Below you'll find 8 crystals of space group Cm that contain carbon with their volume per atom and transverse speed of sound. These are calculated values. The method was GFN1-xTB, run in tblite 0.8.0.

```
crystal     volume per atom (Å³)  transverse speed of sound (km/s)
Si4Ge5Sn2C                  21.7                              2.67
Ge3C                        18.3                              2.77
Si5Ge2Sn2C                  21.2                              2.93
Si3Ge3SnC                   20.3                              3.02
Si4PbC5                     12.2                              4.76
Si4SnC5                     11.6                              5.41
Si5SnC6                     11.5                              5.57
Si4GeC5                     11.5                              6.09
```

The transverse speed of sound of Si4GeC5 is the highest here, 6.09 km/s. The transverse speed of sound of Si4Ge5Sn2C is the lowest, 2.67 km/s. Crystals with a higher transverse speed of sound mostly have a smaller volume per atom. It is a tendency, not a strict rule. Compare Si5Ge2Sn2C with Ge3C. Si5Ge2Sn2C has the higher transverse speed of sound of the two, 2.93 km/s against 2.77 km/s. Its volume per atom is still larger, 21.2 Å³ against 18.3 Å³. The series Si4GeC5 6.09 km/s, Si4SnC5 5.41 km/s, Si4PbC5 4.76 km/s changes only one element, down the periodic table. The transverse speed of sound falls throughout. Averaged over the 5 crystals that contain germanium, the transverse speed of sound is 3.50 km/s. For the rest it is 5.25 km/s.